This section collects band gap and effective electron mass for 7 crystals that contain germanium. The values are results of LDA calculations carried out with GPAW. Before these calculations, all structures were relaxed with PBE. The mean atomic mass requires no calculation of the crystal. It is obtained from the formula alone. It is common for LDA to give band gaps that are smaller than those measured.

```
crystal      structure  mean atomic mass (u)  band gap (eV)  electron mass (mₑ)
TiSi2GeN4O2         P1                    26           2.50                 1.9
WGeO5             I4mm                    48           1.56                 1.0
GeTeO4            Cmmm                    44           0.48                 0.9
ZrGeO4            Cmmm                    38           1.13                 0.3
HfSiGeN4            Pm                    48           1.85                 0.4
Si5GeN8             Pm                    23           3.85                 0.5
Hf2GeO6             C2                    58           4.10                 0.7
```

The effective electron mass ranges from 0.3 mₑ for ZrGeO4 to 1.9 mₑ for TiSi2GeN4O2. No clear connection between the effective electron mass and the band gap can be seen in these data.